Using VASP 6.6.1 with PBE, the volume per atom and density were calculated for 15 crystals of four elements. The table shows the results. Mean atomic masses come straight from the formula, not from the calculations.

| crystal | structure | volume per atom (Å³) | mean atomic mass (u) | density (g/cm³) |
|---|---|---|---|---|
| AlGaPN | P-6m2 | 15.90 | 35.42 | 3.700 |
| CaZrSO2 | P4/mmm | 17.61 | 39.07 | 3.685 |
| Al3GaAsP3 | Cm | 21.51 | 39.81 | 3.074 |
| Mg3Mn2Cd3O8 | Pmm2 | 11.58 | 40.50 | 5.810 |
| Mg2Zn3Cd2O7 | R3m | 13.57 | 41.54 | 5.085 |
| Cs2INO8 | I-4m2 | 21.72 | 44.56 | 3.406 |
| NbInSn2O6 | Amm2 | 15.19 | 54.11 | 5.917 |
| ZrCo6SiGe5 | P6mm | 13.13 | 64.31 | 8.135 |
| AlGaAu2O4 | P-3m1 | 11.99 | 69.33 | 9.598 |
| Zr2Hf3TiN6 | Cm | 11.54 | 70.82 | 10.194 |
| TiNbCo9W | P4mm | 11.65 | 71.25 | 10.157 |
| HfNbAlC | P6_3mc | 15.55 | 77.60 | 8.284 |
| Na6SbPTe8 | Amm2 | 32.06 | 81.97 | 4.246 |
| Ta2NbCN2 | Imm2 | 11.80 | 82.47 | 11.610 |
| Cs2Ba2I3Cl3 | Pmmm | 53.45 | 102.75 | 3.192 |

Cs2Ba2I3Cl3 has the largest volume per atom in the table, 53.45 Å³, and Zr2Hf3TiN6 the smallest, 11.54 Å³. In most cases, a crystal with a larger volume per atom has a lower density. The tendency does not hold for AlGaAu2O4 and Mg3Mn2Cd3O8: AlGaAu2O4 has the larger volume per atom, 11.99 Å³ against 11.58 Å³, but a higher density, 9.598 g/cm³ against 5.810 g/cm³. For AlGaAu2O4, the volume per atom is larger than for Mg3Mn2Cd3O8, yet the density is higher. This comes from the heavier atoms of AlGaAu2O4, which average 69.33 u against 40.50 u. With density equal to mean atomic mass over volume per atom, the mass wins. Another case to look at is HfNbAlC compared with Mg2Zn3Cd2O7. Although HfNbAlC has the larger volume per atom of the two, at 15.55 Å³ against 13.57 Å³, its density is higher: 8.284 g/cm³ for HfNbAlC, 5.085 g/cm³ for Mg2Zn3Cd2O7. Why is HfNbAlC the denser crystal when its atoms take up more room than those of Mg2Zn3Cd2O7? The mean atomic mass decides it. It is 77.60 u for HfNbAlC and only 41.54 u for Mg2Zn3Cd2O7, and since density is mean atomic mass over volume per atom, this outweighs the larger volume. The volume per atom of Mg3Mn2Cd3O8 (11.58 Å³) is close to that of Ta2NbCN2 (11.80 Å³). Their density, however, differs clearly: 5.810 g/cm³ for Mg3Mn2Cd3O8, 11.610 g/cm³ for Ta2NbCN2.

PBE usually gives volumes slightly larger than measured, and so densities slightly too low. Keep in mind that some of these crystals exist only on paper. Whether each of them can be made is not something these calculations tell us.